## The density and volume per atom of crystals of space group Cmcm

Calculations with SevenNet-0 in SevenNet provide the density and volume per atom of the 17 crystals of space group Cmcm gathered in the table below.

| crystal | density (g/cm³) | volume per atom (Å³) |
|---|---|---|
| CsSi | 3.5 | 37.66 |
| CsAuO | 6.1 | 31.59 |
| ThRbCuS3 | 4.9 | 26.72 |
| ThKCuS3 | 4.7 | 25.51 |
| ThNaCuS3 | 5.0 | 22.94 |
| Mg2Cd | 4.1 | 21.88 |
| ScSi | 3.3 | 18.14 |
| SrO2 | 3.7 | 18.12 |
| ZrNi | 7.4 | 16.79 |
| VAsO4 | 4.2 | 12.45 |
| NbB | 7.4 | 11.57 |
| FePO4 | 3.7 | 11.20 |
| CrPO4 | 3.8 | 10.83 |
| ZrGaH3 | 5.3 | 10.23 |
| CdAl2O4 | 5.6 | 9.79 |
| Ga2O3 | 6.5 | 9.62 |
| Al2SiO5 | 3.5 | 9.48 |

In this table the volume per atom does not follow the density in any evident manner. Density follows directly from two quantities: the mean atomic mass and the volume per atom. Their ratio, taken in u per Å³ and multiplied by 1.6605, yields the density in g/cm³. Among the 3 crystals that contain copper, the volume per atom is 25.06 Å³ on average, while the remaining crystals give a mean of 16.38 Å³.